The table lists effective electron mass and effective hole mass for 12 sheets that contain tin. All values were obtained from PBE+D3(BJ) calculations in GPAW.

| crystal | form | electron mass (mₑ) | hole mass (mₑ) |
|---|---|---|---|
| TiSn2S6 | single layer | 0.8 | 0.31 |
| SnSe2 | 2 layers | 0.3 | 0.33 |
| GeSn3Se8 | single layer | 0.4 | 0.34 |
| GeSn2Se4S2 | single layer | 0.3 | 0.38 |
| Sn3Se4S2 | 2 layers | 0.3 | 0.42 |
| SnS2 | single layer | 0.4 | 0.48 |
| PtSnS4 | single layer | 0.5 | 0.48 |
| GeSnS4 | single layer | 0.3 | 0.48 |
| PtSnSeS3 | single layer | 0.5 | 0.49 |
| HgSnSe2 | 2 layers | 0.3 | 1.66 |
| Sn3PbO4 | 2 layers | 0.4 | 2.32 |
| SnO | 2 layers | 0.5 | 2.99 |

Effective hole masses range from 0.31 mₑ for TiSn2S6 to 2.99 mₑ for SnO. Within this table, effective electron mass gives little indication of effective hole mass. A mean effective hole mass of 0.43 mₑ is found for the 7 crystals that contain sulfur. The remaining crystals average 1.53 mₑ.